Listed below are the net spin moments per atom of 16 crystals that contain hydrogen, as calculated in FLEUR MaX-R8.1 with PBEsol. Prior to these calculations, the crystal structures were relaxed with PBE. The mean atomic mass listed in the table is not a result of the calculations but follows directly from the chemical formula.

| crystal | net moment per atom (μB) | mean atomic mass (u) |
|---|---|---|
| K2LiFeH6 (P4/mmm) | 0.24 | 15 |
| ZrFeH2 (Cmmm) | 0.00 | 37 |
| Mn2HN (R-3m) | 0.91 | 31 |
| K2FeAgH6 (P4/mmm) | 0.22 | 25 |
| FeGeH2 (Cmmm) | 0.00 | 33 |
| SrLiTiH6 (F-43m) | 0.11 | 16 |
| K2FeCuH6 (P4/mmm) | 0.17 | 20 |
| LiTiPbH6 (F-43m) | 0.05 | 30 |
| CrH2 (fluorite) | 0.28 | 18 |
| LiFeH4 (Cmmm) | 0.28 | 11 |
| PrYH6 (P4/mmm) | 0.26 | 29 |
| ZrVH4 (R-3m) | 0.00 | 24 |
| RuH3 (R-3c) | 0.00 | 26 |
| VHI (P6_3/mmc) | 1.00 | 60 |
| K2FeAuH6 (P4/mmm) | 0.22 | 34 |
| TiFeH2 (Cmmm) | 0.00 | 26 |

No clear connection between the mean atomic mass and the net spin moment per atom can be discerned in these data.